**Table of formation energy, maximum atomic spin moment, volume per atom and band gap on the k-point mesh for crystals that contain scandium**

We calculated formation energy, maximum atomic spin moment, volume per atom and band gap on the k-point mesh for 9 crystals that contain scandium. The method was PBE+U. The program was VASP. The results are listed below. Zero stands for any gap under 0.1 eV.

| crystal | structure | formation energy (eV/atom) | max. spin moment of an atom (μB) | volume per atom (Å³) | gap on the k-point mesh (eV) |
|---|---|---|---|---|---|
| ScNiF5 | Cmcm | −3.35 | 1.86 | 14.15 | 5.22 |
| LuSc2Mn3O9 | P6_3cm | −3.03 | 3.82 | 11.67 | 1.32 |
| Ca3ScMnO6 | C2/c | −3.14 | 3.76 | 12.51 | 1.38 |
| ScMn3CuO8 | P6_3mc | −2.12 | 3.35 | 10.99 | 0.15 |
| ScMn2BiO6 | R3 | −2.35 | 4.47 | 12.17 | 0.66 |
| Sr2ScMn3O7 | Pmmm | −2.59 | 4.23 | 13.35 | 0.00 |
| Sr3ScFeO6 | R-3c | −3.02 | 4.23 | 14.06 | 2.55 |
| Sr2ScFeO5 | Ima2 | −3.02 | 4.15 | 14.74 | 2.78 |
| Sr3ScMnO6 | C2/c | −3.09 | 3.80 | 14.10 | 1.43 |

Crystals with a larger volume per atom mostly have a larger band gap on the k-point mesh as well. Compare Sr2ScMn3O7 with LuSc2Mn3O9. The volume per atom of Sr2ScMn3O7, 13.35 Å³, is larger than the 11.67 Å³ of LuSc2Mn3O9. The band gap on the k-point mesh of Sr2ScMn3O7, 0.00 eV, is smaller than the 1.32 eV of LuSc2Mn3O9. This goes against the tendency. ScNiF5 and Sr3ScMnO6 share almost the same volume per atom: 14.15 Å³ against 14.10 Å³. Their band gap on the k-point mesh differs clearly: 5.22 eV against 1.43 eV.